For 8 films with (0001) faces that contain germanium, the band gap, electron affinity and ionisation energy were calculated with r2SCAN in VASP, and the table gathers the results. The structures themselves come from an earlier relaxation with PBEsol.

```
crystal           crystal structure                    film  band gap (eV)  electron affinity (eV)  ionisation energy (eV)
MgGeO3(0001)                    R-3                  13.8 Å          4.534                     1.6                   6.125
GeO2(0001)                   P3_221                   5.7 Å          2.602                     5.9                   8.518
Ge15P2N18(0001)                   –   8 Å, P at the surface          1.330                     4.7                   6.023
Ge15As2N18(0001)                  –  8 Å, As at the surface          1.241                     4.6                   5.827
Ge15Sb2N18(0001)                  –  8 Å, Sb at the surface          0.868                     4.5                   5.333
Ge3N4(0001)                  P6_3/m                   4.6 Å          0.642                     5.7                   6.307
Ge(0001)                   P6_3/mmc        13.2 Å, H-capped          0.533                     4.0                   4.492
GeSn(0001)                     R-3m        21.2 Å, H-capped          0.183                     4.4                   4.550
```

No other crystal in the table reaches the band gap of MgGeO3(0001), 4.534 eV, and none falls below that of GeSn(0001), 0.183 eV. Where the ionisation energy is higher, the band gap is usually larger too. Ge3N4(0001) and Ge15P2N18(0001) do not fit the pattern. The ionisation energy of Ge3N4(0001), 6.307 eV, is higher than that of Ge15P2N18(0001), 6.023 eV, but its band gap is smaller: 0.642 eV versus 1.330 eV. With ionisation energies of 6.125 eV and 6.023 eV, MgGeO3(0001) and Ge15P2N18(0001) are almost level in ionisation energy, but not in band gap, where they reach 4.534 eV and 1.330 eV.